Calculated minimum optical phonon frequency, Young's modulus, maximum zone-centre phonon frequency without LO shift and mean nearest-neighbour distance of 13 crystals that contain zinc are collected in the table. All values were obtained with Stillinger-Weber in LAMMPS.

| crystal | min. optical phonon at Γ (cm⁻¹) | Young's modulus (GPa) | max. phonon at Γ, no LO shift (cm⁻¹) | mean nearest-neighbour distance (Å) |
|---|---|---|---|---|
| Zn2CdSe2S (Cm) | 93.3 | 86 | 432 | 2.4293 |
| Zn4Te2SeS (Cm) | 73.4 | 87 | 417 | 2.4682 |
| Zn2Cd3TeSe4 (Cm) | 71.7 | 75 | 314 | 2.5375 |
| Zn5HgS6 (Pm) | 60.3 | 70 | 466 | 2.3555 |
| Zn7Se2S5 (I-4m2) | 46.7 | 76 | 464 | 2.3681 |
| Zn4HgS5 (I-4m2) | 45.4 | 57 | 462 | 2.3657 |
| ZnCd4Te4Se (I-4m2) | 40.4 | 56 | 260 | 2.7110 |
| Zn6Te5S (P-4m2) | 40.0 | 63 | 403 | 2.5777 |
| Zn4HgS5 (R3m) | 38.0 | 65 | 463 | 2.3524 |
| Zn2Hg3Te4Se (Imm2) | 36.0 | 46 | 269 | 2.6414 |
| Zn2CdHgTe4 (P3m1) | 32.2 | 50 | 268 | 2.6794 |
| ZnHg3Se4 (P3m1) | 30.4 | 54 | 311 | 2.5577 |
| Zn5HgTe5Se (P3m1) | 26.4 | 54 | 300 | 2.6079 |

The maximum zone-centre phonon frequency without LO shift is highest for Zn5HgS6 (466 cm⁻¹) and lowest for ZnCd4Te4Se (260 cm⁻¹). The mean nearest-neighbour distance mostly decreases as the maximum zone-centre phonon frequency without LO shift increases. The trend does not hold for Zn5HgS6 and Zn4HgS5 (R3m). Although the maximum zone-centre phonon frequency without LO shift of Zn5HgS6 is higher (466 cm⁻¹ compared with 463 cm⁻¹), its mean nearest-neighbour distance is larger, at 2.3555 Å against 2.3524 Å.